## Computed minimum optical phonon frequency and effective electron mass for a set of crystals that contain thallium

Using PBEsol calculations run in the unnamed code, the minimum optical phonon frequency and effective electron mass were determined for 14 crystals that contain thallium. The results are shown below.

<table>
<tr><th>crystal</th><th>structure</th><th>min. optical phonon at Γ (cm⁻¹)</th><th>electron mass (mₑ)</th></tr>
<tr><td>KTlPb2I6</td><td>P4/mmm</td><td>-50.27</td><td>0.16</td></tr>
<tr><td>TlCu7O4</td><td>C2/m</td><td>31.86</td><td>0.16</td></tr>
<tr><td>LuTlTe2</td><td>I4/mcm</td><td>27.97</td><td>0.26</td></tr>
<tr><td>Tl3SbSe3</td><td>R3m</td><td>27.61</td><td>0.27</td></tr>
<tr><td>Tl3BiSe3</td><td>R3m</td><td>29.68</td><td>0.39</td></tr>
<tr><td>Tl2CuAuO2</td><td>C2/m</td><td>42.14</td><td>0.44</td></tr>
<tr><td>KTl2AsO4</td><td>I-42m</td><td>50.90</td><td>0.51</td></tr>
<tr><td>ZnTlF3</td><td>cubic perovskite</td><td>73.76</td><td>0.52</td></tr>
<tr><td>Tl2SiF6</td><td>Fm-3m</td><td>42.19</td><td>0.53</td></tr>
<tr><td>Y2TlCuS4</td><td>Cmcm</td><td>24.43</td><td>0.58</td></tr>
<tr><td>Ba2NaTlI6</td><td>P4/mmm</td><td>-73.55</td><td>0.62</td></tr>
<tr><td>Na2TlAgO2</td><td>I4mm</td><td>39.98</td><td>0.77</td></tr>
<tr><td>NbTlO4</td><td>P2/c</td><td>81.79</td><td>0.88</td></tr>
<tr><td>KTlAs2F12</td><td>P-1</td><td>24.08</td><td>0.91</td></tr>
</table>

Comparing the effective electron mass with the minimum optical phonon frequency across the table reveals no clear trend.

Where the table gives a phonon frequency below zero, this is an imaginary frequency rather than a real one. It tells us that the structure, as given, is not stable.